## Computed band gap and effective hole mass of crystals that contain selenium

This table lists the band gap and effective hole mass of 6 crystals that contain selenium, as calculated with PBE in Quantum ESPRESSO. The column for mean atomic mass is derived from the formula alone.

| crystal | structure | band gap (eV) | hole mass (mₑ) | mean atomic mass (u) |
|---|---|---|---|---|
| CsCrP2Se7 | C2 | 0.8 | 3.5 | 72.70 |
| Cd2SeSO8 | Amm2 | 2.1 | 1.8 | 38.65 |
| CsInTeSe | Fmmm | 1.5 | 0.6 | 113.58 |
| CaMgTeSe | R3m | 1.9 | 0.4 | 67.74 |
| Zn8Te3Se4S | P3m1 | 0.3 | 0.3 | 78.36 |
| Pb3SeS2 | I4/mmm | 0.4 | 0.1 | 127.45 |

Band gap ranges from 0.3 eV for Zn8Te3Se4S to 2.1 eV for Cd2SeSO8. In most cases, the crystals whose band gap is larger have a lower mean atomic mass. Compared with CsCrP2Se7, CsInTeSe has the larger band gap (1.5 eV against 0.8 eV), yet its mean atomic mass, at 113.58 u against 72.70 u, is higher.